For 12 films that contain strontium we compute the band gap, surface energy, mean nearest-neighbour distance and ionisation energy with PBEsol in the unnamed plane-wave code. The table gives the values.

| crystal | crystal structure | film | band gap (eV) | surface energy (J/m²) | mean nearest-neighbour distance (Å) | ionisation energy (eV) |
|---|---|---|---|---|---|---|
| Sr3SiO(100) | Pnma | 10.6 Å | 0.1 | 0.6 | 2.61 | 1.879 |
| Sr2ZnCu2S2O2(100) | I4/mmm | 6.0 Å | 0.4 | 0.9 | 2.23 | 3.821 |
| Sr2Au2AsP(11-20) | P-6m2 | 8.8 Å | 0.4 | 0.9 | 2.65 | 3.733 |
| Sr2MgSb2(100) | Cmc2_1 | 9.5 Å | 0.6 | 0.8 | 2.97 | 3.708 |
| Sr2ZnBiP(010) | P2_1/m | 6.7 Å | 0.7 | 0.8 | 2.65 | 3.855 |
| SrW2O6(010) | C2/m | 13.2 Å | 1.4 | 1.0 | 1.93 | 5.964 |
| SrTaNO2(010) | Pmc2_1 | 17.2 Å | 1.6 | 1.8 | 2.04 | 5.564 |
| SrZnO2(010) | Pnma | 8.3 Å | 1.6 | 1.4 | 2.02 | 4.237 |
| SrCaTe2(110) | P4/mmm | 16.2 Å | 1.6 | 0.3 | 3.18 | 4.518 |
| SrN6(010) | Fddd | 14.4 Å | 3.3 | 0.3 | 1.38 | 5.638 |
| SrTa2O6(10-11) | P-31m | 10.4 Å | 4.3 | 0.7 | 1.97 | 7.184 |
| SrF2(110) | fluorite | 6.1 Å | 5.4 | 0.6 | 2.43 | 6.288 |

The band gap is largest for SrF2(110), at 5.4 eV, and smallest for Sr3SiO(100), at 0.1 eV. Crystals with a higher ionisation energy mostly have a larger band gap as well. A case that does not fit is the comparison of SrW2O6(010) (ionisation energy 5.964 eV, band gap 1.4 eV) with SrTaNO2(010) (ionisation energy 5.564 eV, band gap 1.6 eV), where the higher ionisation energy is accompanied by a smaller band gap.